We computed the densities of states near the Fermi level of 9 crystals of four elements at the rev-vdW-DF2 level in Quantum ESPRESSO, and the table gathers the values. The mean atomic mass is not produced by the calculations but is fixed by the formula.

<table>
<tr><th>crystal</th><th>structure</th><th>DOS within 0.2 eV of the Fermi level (states/eV per atom)</th><th>mean atomic mass (u)</th></tr>
<tr><td>AlB2PN2</td><td>P3m1</td><td>0.130</td><td>17.93</td></tr>
<tr><td>AlBAsN</td><td>R3m</td><td>0.146</td><td>31.68</td></tr>
<tr><td>WGeSeS3</td><td>P3m1</td><td>0.345</td><td>71.94</td></tr>
<tr><td>ScInPI</td><td>P-6m2</td><td>0.354</td><td>79.41</td></tr>
<tr><td>MnNi2SnS6</td><td>Cm</td><td>0.542</td><td>48.34</td></tr>
<tr><td>GeSnBr2O2</td><td>P4mm</td><td>0.543</td><td>63.86</td></tr>
<tr><td>Pt2AsPSe6</td><td>Cm</td><td>0.570</td><td>96.99</td></tr>
<tr><td>CrWP2I2</td><td>P-6m2</td><td>0.674</td><td>91.93</td></tr>
<tr><td>TiWP2I2</td><td>P-6m2</td><td>1.380</td><td>91.24</td></tr>
</table>

At the top end of the density of states near the Fermi level values sits TiWP2I2 with 1.380 states/eV per atom. At the bottom end is AlB2PN2 with 0.130 states/eV per atom. Crystals with a higher mean atomic mass mostly show a higher density of states near the Fermi level too, although not every pair need follow this. One departure concerns WGeSeS3 and MnNi2SnS6. With 71.94 u, WGeSeS3 has a higher mean atomic mass than MnNi2SnS6 with 48.34 u, but its density of states near the Fermi level is lower: 0.345 states/eV per atom compared with 0.542 states/eV per atom.